The net spin moments per atom of 8 crystals of space group I4/mmm are tabulated below. I obtained them from calculations with PW91, carried out in FLEUR MaX-R8.1. Before these calculations, all structures had been relaxed with PBEsol. Unlike the calculated columns, the mean atomic mass needs nothing beyond the formula.

| crystal | net moment per atom (μB) | mean atomic mass (u) |
|---|---|---|
| Fe2Pd | 1.9 | 72.70 |
| FeCo4Pt3 | 1.4 | 109.60 |
| LaMn4In8 | 0.8 | 98.25 |
| LaMn4Zn8 | 0.8 | 67.82 |
| LaMn4Ga8 | 0.7 | 70.50 |
| LaMn4Al8 | 0.7 | 44.19 |
| NiCu2Ru | 0.5 | 71.71 |
| MnN | 0.0 | 34.47 |

In general, a larger net spin moment per atom goes with a higher mean atomic mass in this set, with some exceptions. Not every crystal fits. Compared with NiCu2Ru, LaMn4Zn8 has a larger net spin moment per atom (0.8 μB versus 0.5 μB) but a lower mean atomic mass (67.82 u versus 71.71 u).